**Elastic constant C13, volume per atom and elastic constant C12 for a set of crystals of space group P-6m2 that contain phosphorus**

Listed are 7 crystals of space group P-6m2 that contain phosphorus and their elastic constant C13, volume per atom and elastic constant C12. The calculations used MACE-MPA-0 and were carried out in MACE 0.3.16. The mean atomic mass is not a calculated result. It follows from the chemical formula.

| crystal | C13 (GPa) | volume per atom (Å³) | C12 (GPa) | mean atomic mass (u) |
|---|---|---|---|---|
| CaPbP | 27 | 27.2 | 103 | 92.8 |
| GaSb2P3 | 25 | 25.8 | 59 | 67.7 |
| Y4P2S3 | 37 | 25.0 | 66 | 57.1 |
| BaPbP | 15 | 32.0 | 66 | 125.2 |
| InSb2P3 | 24 | 27.6 | 60 | 75.2 |
| Ta2P3 | 107 | 16.5 | 78 | 91.0 |
| AlSb2P3 | 32 | 25.6 | 65 | 60.6 |

The elastic constant C13 ranges from 15 GPa for BaPbP to 107 GPa for Ta2P3. Crystals with a higher elastic constant C13 tend to have a smaller volume per atom. Not every crystal fits. CaPbP has the higher elastic constant C13 (27 GPa, against 25 GPa for GaSb2P3) but the larger volume per atom (27.2 Å³, against 25.8 Å³). One element is exchanged down its group, and the elastic constant C13 goes down with each exchange: AlSb2P3 32 GPa, GaSb2P3 25 GPa, InSb2P3 24 GPa.